# Crystals of space group P-62m: volume per atom, formation energy and net spin moment per atom

VASP 6.6.1 calculations at the PBE level were carried out for 12 crystals of space group P-62m, and the resulting volume per atom, formation energy and net spin moment per atom are tabulated below. Unlike the other values, the mean atomic mass follows from the chemical formula. The volumes calculated with PBE are as a rule slightly larger than measured, which makes the densities slightly too low.

```json
[
  {"crystal": "Mn6Ga5Si2", "volume per atom (Å³)": 15.26, "mean atomic mass (u)": 56, "formation energy (eV/atom)": 0.093, "net moment per atom (μB)": 1.113},
  {"crystal": "Zn3Ni9B2C3", "volume per atom (Å³)": 9.61, "mean atomic mass (u)": 46, "formation energy (eV/atom)": 0.034, "net moment per atom (μB)": 0.000},
  {"crystal": "V10Ga3Sn3", "volume per atom (Å³)": 15.78, "mean atomic mass (u)": 67, "formation energy (eV/atom)": -0.005, "net moment per atom (μB)": 0.001},
  {"crystal": "Mg3Al9FeSi5", "volume per atom (Å³)": 16.64, "mean atomic mass (u)": 28, "formation energy (eV/atom)": -0.119, "net moment per atom (μB)": 0.000},
  {"crystal": "Mn3Pd9B5", "volume per atom (Å³)": 12.64, "mean atomic mass (u)": 69, "formation energy (eV/atom)": -0.122, "net moment per atom (μB)": 0.245},
  {"crystal": "Mn4BAs2", "volume per atom (Å³)": 12.50, "mean atomic mass (u)": 54, "formation energy (eV/atom)": -0.151, "net moment per atom (μB)": 1.236},
  {"crystal": "Ni6Sn5B2", "volume per atom (Å³)": 14.95, "mean atomic mass (u)": 74, "formation energy (eV/atom)": -0.166, "net moment per atom (μB)": 0.000},
  {"crystal": "HfCdNi", "volume per atom (Å³)": 17.32, "mean atomic mass (u)": 117, "formation energy (eV/atom)": -0.194, "net moment per atom (μB)": 0.000},
  {"crystal": "La3Zn12Ni2Cu", "volume per atom (Å³)": 17.99, "mean atomic mass (u)": 77, "formation energy (eV/atom)": -0.256, "net moment per atom (μB)": 0.000},
  {"crystal": "La2Zn3Ni3Si3", "volume per atom (Å³)": 17.48, "mean atomic mass (u)": 67, "formation energy (eV/atom)": -0.461, "net moment per atom (μB)": 0.000},
  {"crystal": "Ba2La3Ni3Si4", "volume per atom (Å³)": 24.96, "mean atomic mass (u)": 82, "formation energy (eV/atom)": -0.477, "net moment per atom (μB)": 0.000},
  {"crystal": "Sc3Co2PtSn3", "volume per atom (Å³)": 18.54, "mean atomic mass (u)": 89, "formation energy (eV/atom)": -0.616, "net moment per atom (μB)": 0.000}
]
```

Where the volume per atom is larger, the formation energy is, as a rule, lower. An exception is formed by Mn6Ga5Si2 and Mn4BAs2: the volume per atom of Mn6Ga5Si2 (15.26 Å³) is larger than that of Mn4BAs2 (12.50 Å³), yet its formation energy (0.093 eV/atom) is higher than that of Mn4BAs2 (-0.151 eV/atom). The 3 crystals that contain lanthanum have a mean formation energy of -0.398 eV/atom, the others one of -0.138 eV/atom. Among the crystals listed, Mn6Ga5Si2 has the highest formation energy, at 0.093 eV/atom, and Sc3Co2PtSn3 the lowest, at -0.616 eV/atom.